Table of density and mean nearest-neighbour distance for crystals that contain sodium

This table gives density and mean nearest-neighbour distance for 16 crystals that contain sodium. Calculations done in SevenNet at the SevenNet-l3i5+D3(BJ) level. Mean atomic mass was taken from the chemical formula. No calculation involved.

```
crystal         structure  density (g/cm³)  mean atomic mass (u)  mean nearest-neighbour distance (Å)
Na2InH4ClO4        P4/nmm              2.8                    22                               1.4116
NaNO3                R-3c              2.3                    17                               1.4920
Na2CO3               C2/m              2.6                    18                               1.6677
CsNaI2O8             R-3m              4.0                    45                               1.9546
Na3TiF8              Cmcm              2.6                    22                               1.9972
Na2CrNiF7            Imma              3.4                    26                               2.0198
Na2NbSbO6             R-3              5.0                    36                               2.0604
Na2TaNbO6           Fm-3m              5.5                    42                               2.1491
RbNaTa2O6          P4/mmm              7.3                    57                               2.1557
RbNaO              P4/nmm              3.0                    41                               2.3508
Na2O         antifluorite              2.5                    21                               2.3784
K2Na2I2O           I4/mmm              3.1                    56                               2.5787
Na3LiICl3             R3m              2.8                    39                               2.7849
NaInBr4              P3m1              4.5                    76                               2.8633
Na2La2SbCl5        I4/mmm              3.1                    62                               2.8833
Na2MgPb          P6_3/mmc              4.2                    69                               3.0898
```

For mean nearest-neighbour distance, Na2MgPb is at the top with 3.0898 Å and Na2InH4ClO4 at the bottom with 1.4116 Å. Sorting by mean atomic mass roughly sorts by mean nearest-neighbour distance too. A higher mean atomic mass mostly goes with a larger mean nearest-neighbour distance. CsNaI2O8 and Na2O go against this. Mean atomic mass: 45 u for CsNaI2O8, 21 u for Na2O. Mean nearest-neighbour distance: 1.9546 Å for CsNaI2O8, 2.3784 Å for Na2O. So CsNaI2O8 has the higher mean atomic mass but the smaller mean nearest-neighbour distance.